### Crystals that contain indium: formation energy and band gap

For 8 crystals that contain indium, formation energy and band gap were computed with r2SCAN+D3(BJ), using GPAW, and are collected below.

| crystal | structure | formation energy (eV/atom) | band gap (eV) |
|---|---|---|---|
| GaIn2SeS3 | P3m1 | −0.67 | 0.000 |
| GaIn3Se3S | P3m1 | −0.68 | 0.933 |
| GaIn2Se3 | P1 | −0.67 | 0.996 |
| InBi2SbTe6 | Pm | −0.25 | 0.366 |
| InS | C2/m | −0.76 | 1.486 |
| In2Te5 | Cmc2_1 | −0.31 | 0.968 |
| InN | zinc blende | −0.12 | 0.000 |
| In4SeS3 | P-6m2 | −0.74 | 1.122 |

Of all entries, InN comes out with the highest formation energy (−0.12 eV/atom) and InS with the lowest formation energy (−0.76 eV/atom). As a rule, though with exceptions, the formation energy is lower in crystals whose band gap is larger. An exception is GaIn2Se3 against GaIn3Se3S. Its band gap is larger (0.996 eV against 0.933 eV), yet its formation energy is higher (−0.67 eV/atom against −0.68 eV/atom). Those that contain sulfur, 4 in number, average a formation energy of −0.71 eV/atom. For the other crystals the mean is −0.34 eV/atom.